### Computed in-plane Young's modulus and minimum direct gap across a set of single layers

For each of 8 single layers, the following table gives the in-plane Young's modulus and minimum direct gap as calculated with PBE in GPAW 26.7.0.

| crystal | in-plane Young's modulus (N/m) | minimum direct gap (eV) |
|---|---|---|
| HfO2 | 157.3 | 5.0 |
| CdBr2 | 22.3 | 3.2 |
| CdI2 | 20.3 | 2.7 |
| AuI | 5.6 | 2.3 |
| WO2 | 234.1 | 1.9 |
| Cd2SeS | 56.5 | 1.7 |
| GeSe2 | 48.3 | 0.8 |
| BSb | 88.1 | 0.3 |

Within this set, the in-plane Young's modulus does not follow the minimum direct gap in any obvious way.